# Maximum atomic spin moments of crystals that contain titanium

Below are 10 crystals that contain titanium with their maximum atomic spin moments. The values come from calculations with LDA, run in Quantum ESPRESSO 7.5. The crystal structures were relaxed beforehand with a different method, PBEsol. Note on the mean atomic mass: it is taken from the formula. It was not calculated.

```
crystal     structure  mean atomic mass (u)  max. spin moment of an atom (μB)
Ca2TiCrO6      P4/mmm                    28                             1.463
Ti2Ta3N5        P-6m2                    71                             0.000
TiFePd6        P4/mmm                    93                             3.337
TiNbCrN3        P-3m1                    39                             1.749
TiVCo4Sn2      P4/mmm                    71                             0.847
TiCo6SiGe5       P6mm                    61                             0.003
HfTiNb2O8        Cmm2                    45                             0.001
TiVO4              Pc                    27                             0.674
TiV2WO8            Pm                    38                             1.093
TiMnO3            R-3                    30                             3.852
```

The maximum atomic spin moment ranges from 0.000 μB for Ti2Ta3N5 to 3.852 μB for TiMnO3. The maximum atomic spin moment and the mean atomic mass show no clear relation in this table.

Some of these crystals exist only on paper. Calculations of this kind do not show which ones can be made.